The following table contains the volume per atom and band gap of 8 crystals that contain aluminium. These values were obtained by calculation with r2SCAN+rVV10, run in VASP.

```
crystal    structure  volume per atom (Å³)  band gap (eV)
BaAl2PbO6     P4/mmm                10.986          0.000
Al3GaB2N6         Cm                10.991          2.451
YSc2AlN4        P2/m                11.552          0.661
ScAlN2         P-4m2                12.346          2.462
AlIn3N4         P3m1                14.206          0.580
NbAl3         I4/mmm                15.655          0.000
AlBSb2          Amm2                22.591          0.000
Al2GaSb3        Imm2                29.077          1.037
```

The band gap and the volume per atom did not appear to be related in any clear way for these crystals. For the 4 crystals in the table that contain nitrogen, the band gap averaged 1.538 eV. The remaining crystals averaged 0.259 eV.